### Crystals that contain iridium: mean nearest-neighbour distance and density of states near the Fermi level

For 10 crystals that contain iridium, mean nearest-neighbour distance and density of states near the Fermi level were calculated with PBEsol using VASP. The results are tabulated below.

```
crystal     structure  mean nearest-neighbour distance (Å)  DOS within 0.2 eV of the Fermi level (states/eV per atom)
Sc2V2CuIr      P4/mmm                                2.700                                                       0.82
Al5Ir            Pmmm                                2.662                                                       0.37
PdIrSi2        P4/mmm                                2.593                                                       0.64
MgIr2Si       Heusler                                2.587                                                       0.39
CoNiIrSi6        I4mm                                2.332                                                       0.28
Co2PdIrSi4         Pm                                2.310                                                       0.28
Ni3IrSi4           Pm                                2.302                                                       0.27
Li3Zr2Ir3B        R3m                                2.223                                                       0.58
LiAgIr2O6          R3                                1.980                                                       0.62
LiAuIr2O6          R3                                1.979                                                       0.62
```

The largest mean nearest-neighbour distance is found for Sc2V2CuIr and the smallest mean nearest-neighbour distance for LiAuIr2O6, at 2.700 Å and 1.979 Å. The density of states near the Fermi level and the mean nearest-neighbour distance show no clear relation in this table.